Calculations with PBE+D3(BJ), performed in the unnamed code, provide the defect formation energy, maximum shift of a host atom and outward shift of the neighbours of the 14 sulfur vacancies shown below.

```
crystal,crystal structure,defect,defect formation energy (eV),max. shift of a host atom (Å),mean outward shift of neighbours (Å)
TiSnS4,P-3m1,"S vacancy (next to 3 Sn), cell of 23 atoms",1.71,1.20,-0.113
HfNb2SnS8,P3m1,"S vacancy (site 8 of 8), cell of 47 atoms",1.75,0.71,-0.057
Bi4Te3S3,C2/m,"S vacancy (6-fold site), cell of 29 atoms",2.17,0.09,-0.050
NbWSeS3,P3m1,"S vacancy (site 1 of 3), cell of 23 atoms",3.83,0.05,-0.042
TaMoSeS3,P3m1,"S vacancy (site 2 of 3), cell of 23 atoms",3.57,0.05,-0.019
TaWMo2S8,Imm2,"S vacancy (site 2 of 4), cell of 23 atoms",3.48,0.04,-0.018
WMoS4,P-6m2,"S vacancy (next to 3 Mo), +2.25% biaxial strain in the (0001) plane, cell of 23 atoms",3.57,0.05,-0.016
Ta2PdSe3S3,Cm,"S vacancy (site 3 of 3), cell of 26 atoms",2.64,0.27,-0.010
ZrSeS,P3m1,"S vacancy (site 1 of 3), cell of 35 atoms",3.93,0.07,0.068
NbMoS4,P-6m2,"S vacancy (next to 3 Nb), cell of 23 atoms",2.79,0.27,0.126
Ti2SeS3,P3m1,"S vacancy (site 3 of 3), cell of 23 atoms",3.07,0.16,0.155
NbSeS,P3m1,"S vacancy (site 2 of 4), cell of 35 atoms",3.06,0.45,0.221
GeSeS,P2/m,"S vacancy, cell of 23 atoms",0.85,0.27,0.264
HfSnSe2S2,P2/m,"S vacancy, +0.5% biaxial strain in the (100) plane, cell of 23 atoms",1.71,0.42,0.361
```

In most cases, a crystal with a higher defect formation energy than another has the smaller maximum shift of a host atom of the two. The tendency does not hold for the S vacancy in ZrSeS and the S vacancy in TaWMo2S8: the S vacancy in ZrSeS has the higher defect formation energy of the two, 3.93 eV against 3.48 eV, but its maximum shift of a host atom, 0.07 Å, is larger than that of the S vacancy in TaWMo2S8, 0.04 Å. In the case of the S vacancy in HfNb2SnS8 and the S vacancy in GeSeS, too, the expected relation does not hold. The defect formation energy of the S vacancy in HfNb2SnS8 is higher (1.75 eV versus 0.85 eV for the S vacancy in GeSeS), but the maximum shift of a host atom of the S vacancy in HfNb2SnS8 is larger (0.71 Å versus 0.27 Å). Averaged over the 3 crystals that contain tin, the maximum shift of a host atom is 0.78 Å. The remaining crystals give a mean of 0.16 Å. Each defect is neutral, and its energy is taken relative to the pure elements with which atoms are exchanged.